Below are 7 films that contain platinum. For each one the table gives the work function and surface energy, as calculated with PBE in CP2K.

<table>
<tr><th>crystal</th><th>crystal structure</th><th>film</th><th>work function (eV)</th><th>surface energy (J/m²)</th></tr>
<tr><td>ZrPtSi(010)</td><td>Pnma</td><td>3.9 Å</td><td>4.4</td><td>2.2</td></tr>
<tr><td>NiPtSi2(010)</td><td>Pmn2_1</td><td>5.4 Å</td><td>5.1</td><td>1.8</td></tr>
<tr><td>NiPtSi(110)</td><td>half-Heusler</td><td>7.8 Å</td><td>5.0</td><td>1.5</td></tr>
<tr><td>AuPt(110)</td><td>P4/mmm</td><td>10.1 Å</td><td>5.6</td><td>1.4</td></tr>
<tr><td>Al6CuPt2(100)</td><td>I4/mmm</td><td>6.2 Å</td><td>4.4</td><td>1.4</td></tr>
<tr><td>Al4CuPt(110)</td><td>Cmme</td><td>4.5 Å</td><td>4.6</td><td>1.2</td></tr>
<tr><td>CoPtSi4(101)</td><td>P4/mmm</td><td>12.8 Å</td><td>4.9</td><td>1.1</td></tr>
</table>

In this table, surface energy and work function show no clear relation to each other. Of all entries, ZrPtSi(010) has the highest surface energy at 2.2 J/m², and CoPtSi4(101) has the lowest surface energy at 1.1 J/m². Of the crystals listed, 4 contain silicon. Their mean surface energy is 1.7 J/m², while the others have a mean of 1.3 J/m².